The ionisation energy, electron affinity, band gap and surface energy reported here for 14 films with (110) faces that contain sulfur are calculated values. They were obtained with VASP, using PBE.

```
crystal        crystal structure    film  ionisation energy (eV)  electron affinity (eV)  band gap (eV)  surface energy (J/m²)
LaSO(110)                   Cmce   8.1 Å                    3.79                     1.8            1.9                    0.8
Na2S(110)           antifluorite  13.9 Å                    4.57                     2.3            2.2                    0.4
SrS(110)               rock salt   6.4 Å                    3.75                     2.4            1.3                    0.9
Ba3ZnP2S(110)             P4/mmm  16.5 Å                    3.33                     3.0            0.4                    0.3
ZnS(110)             zinc blende   3.9 Å                    6.13                     3.3            2.8                    0.3
AlCuS2(110)                I-42d   7.5 Å                    5.52                     3.7            1.8                    0.5
Pb5Se3S2(110)               C2/m  16.4 Å                    4.68                     3.7            0.9                    0.3
AgGaS2(110)                I-42d   4.1 Å                    6.33                     3.9            2.4                    0.3
Pb6SeS5(110)                P2/m  11.1 Å                    4.87                     4.0            0.9                    0.4
CdS(110)             zinc blende   8.3 Å                    6.02                     4.4            1.7                    0.3
Zn3SO2(110)               Cmc2_1  10.4 Å                    6.36                     4.7            1.7                    0.5
HfSnS4(110)               I4_1/a   4.4 Å                    5.95                     4.7            1.3                    0.1
SnS2(110)                  I-42d  10.9 Å                    6.57                     5.1            1.5                    0.5
TiSnS4(110)                 Imma   7.6 Å                    6.20                     5.6            0.6                    0.3
```

Where the electron affinity is larger, the ionisation energy is mostly higher too. One deviation from the trend is found when Pb6SeS5(110) is compared with ZnS(110): with a larger electron affinity (4.0 eV against 3.3 eV), Pb6SeS5(110) nevertheless has an ionisation energy that is lower (4.87 eV against 6.13 eV). With 6.57 eV, SnS2(110) has the highest ionisation energy of all crystals in the table, whereas the ionisation energy of Ba3ZnP2S(110) is lowest, at 3.33 eV. When the crystals are divided according to whether they contain tin, the mean ionisation energy is 6.24 eV for the 3 that do and 5.03 eV for those that do not.